### Point defects in crystals that contain yttrium: calculated change in volume per atom and distance to the site's neighbours

We calculate the change in volume per atom and distance to the site's neighbours of 10 point defects in crystals that contain yttrium with PBEsol in GPAW, and the table below gives the results.

| crystal | crystal structure | defect | change in volume (%) | mean distance to neighbours (Å) |
|---|---|---|---|---|
| YTiSi | P4/nmm | 25% V | -1.8 | 2.7118 |
| YPtSb | half-Heusler | 12.5% Ge | -0.8 | 2.7803 |
| Y2ScInN4 | R-3m | Hf-doped, cell of 32 atoms | -0.2 | 2.2707 |
| YAs | rock salt | Ge-doped, cell of 32 atoms | 0.0 | 2.8822 |
| YS | rock salt | Cl-doped, cell of 32 atoms | 0.1 | 2.8394 |
| Y5Si3 | P6_3/mcm | Ge-doped, cell of 32 atoms | 0.2 | 3.1782 |
| YPb3 | Cu3Au type | 12.5% Ca | 0.6 | 3.4068 |
| YPtBi | R3m | 25% Zn, −1.5% biaxial strain in the (111) plane | 2.0 | 2.8961 |
| Y4ZnP4O | P-43m | Cl-doped, cell of 40 atoms | 2.1 | 2.5045 |
| LiYCu4 | F-43m | Cd-doped, cell of 24 atoms | 3.0 | 2.6008 |

The change in volume per atom is largest for Cd-doped LiYCu4, at 3.0 %, and smallest for YTiSi with 25% V, at -1.8 %. Sorting by change in volume per atom leaves the distance to the site's neighbours without a clear pattern.